Density of states near the Fermi level and maximum atomic spin moment across films that contain cobalt

For 20 films that contain cobalt, the density of states near the Fermi level and maximum atomic spin moment were calculated with PBEsol, using FLEUR. The results are collected in the table that follows. All structures entered the calculations already relaxed, the relaxation having been done with PBE.

<table>
<tr><th>crystal</th><th>crystal structure</th><th>film</th><th>DOS within 0.2 eV of the Fermi level (states/eV per atom)</th><th>max. spin moment of an atom (μB)</th></tr>
<tr><td>CoRh2(11-20)</td><td>–</td><td>8 Å, Co at the surface</td><td>1.9</td><td>2.1</td></tr>
<tr><td>Co2Ru3(001)</td><td>–</td><td>10 Å, Co at the surface</td><td>1.7</td><td>1.4</td></tr>
<tr><td>Co3Ni2PtIr2(100)</td><td>–</td><td>10 Å, Pt at the surface</td><td>1.4</td><td>1.8</td></tr>
<tr><td>AlCo2Ni(100)</td><td>I4/mmm</td><td>7.1 Å</td><td>1.4</td><td>1.5</td></tr>
<tr><td>CoRh(11-20)</td><td>WC type</td><td>9.3 Å</td><td>1.3</td><td>2.1</td></tr>
<tr><td>Co2Rh(10-10)</td><td>CdI2 type</td><td>11.3 Å</td><td>1.3</td><td>2.0</td></tr>
<tr><td>Co2NiIr(100)</td><td>–</td><td>10 Å, Co at the surface</td><td>1.3</td><td>2.0</td></tr>
<tr><td>Co3Ni3Pd2(111)</td><td>–</td><td>8 Å, Co at the surface</td><td>1.3</td><td>1.9</td></tr>
<tr><td>FeCo2(0001)</td><td>P-3m1</td><td>12.3 Å</td><td>1.3</td><td>2.5</td></tr>
<tr><td>CoCu(11-20)</td><td>R-3m</td><td>7.5 Å</td><td>1.1</td><td>1.9</td></tr>
<tr><td>FeCoPt2(110)</td><td>Pmmm</td><td>4.4 Å</td><td>1.1</td><td>3.1</td></tr>
<tr><td>CoAu4(311)</td><td>–</td><td>12 Å, Co at the surface</td><td>1.0</td><td>2.0</td></tr>
<tr><td>Al3Co5Pt2(110)</td><td>–</td><td>10 Å, Pt at the surface</td><td>1.0</td><td>1.5</td></tr>
<tr><td>Fe3Co(010)</td><td>Cmmm</td><td>4.0 Å</td><td>1.0</td><td>2.7</td></tr>
<tr><td>MnFeCo2(010)</td><td>Immm</td><td>8.1 Å</td><td>1.0</td><td>3.4</td></tr>
<tr><td>Co2Cu(001)</td><td>C2/m</td><td>11.3 Å</td><td>1.0</td><td>1.8</td></tr>
<tr><td>Fe2CoNi(110)</td><td>P4/mmm</td><td>8.2 Å</td><td>0.8</td><td>2.9</td></tr>
<tr><td>Fe2Co3(001)</td><td>I4/mmm</td><td>7.1 Å</td><td>0.7</td><td>2.7</td></tr>
<tr><td>Al2CoNi(110)</td><td>P4/mmm</td><td>8.2 Å</td><td>0.6</td><td>0.3</td></tr>
<tr><td>Al2CoCu(110)</td><td>P4/mmm</td><td>8.2 Å</td><td>0.5</td><td>0.4</td></tr>
</table>

The maximum atomic spin moment does not appear to follow the density of states near the Fermi level in any recognisable way here. The 4 crystals that contain aluminium have a mean maximum atomic spin moment of 0.9 μB, the others one of 2.3 μB.